A computational survey of transverse speed of sound and elastic constant C12 in crystals that contain nickel

The following table summarizes calculated transverse speed of sound and elastic constant C12 for 10 crystals that contain nickel. The calculations employed PBE as implemented in the unnamed plane-wave code.

| crystal | structure | transverse speed of sound (km/s) | C12 (GPa) |
|---|---|---|---|
| Rb2NiO2 | I4/mmm | 1.78 | 15 |
| K2NiO2 | I4/mmm | 2.32 | 16 |
| NiSnPF | P4/mmm | 2.23 | 35 |
| TiNiSn | half-Heusler | 3.09 | 77 |
| InNi2Ag | P4/mmm | 2.34 | 84 |
| NiAg | P4/mmm | 2.14 | 85 |
| LiNi3C | Pm-3m | 2.93 | 89 |
| Al3NiPt | P3m1 | 3.26 | 91 |
| Al2CoNi | Heusler | 3.60 | 138 |
| TiAlNi2 | Heusler | 3.23 | 141 |

The highest elastic constant C12 in the table, 141 GPa, belongs to TiAlNi2, and the lowest, 15 GPa, to Rb2NiO2. The transverse speed of sound generally follows the elastic constant C12, being higher in crystals whose elastic constant C12 is higher. This tendency is not without exceptions. Although NiAg has the higher elastic constant C12 (85 GPa against 16 GPa for K2NiO2), its transverse speed of sound of 2.14 km/s is lower than that of K2NiO2, 2.32 km/s. Crystals that contain aluminium, 3 in number, show a mean elastic constant C12 of 123 GPa, whereas the others show a mean of 57 GPa.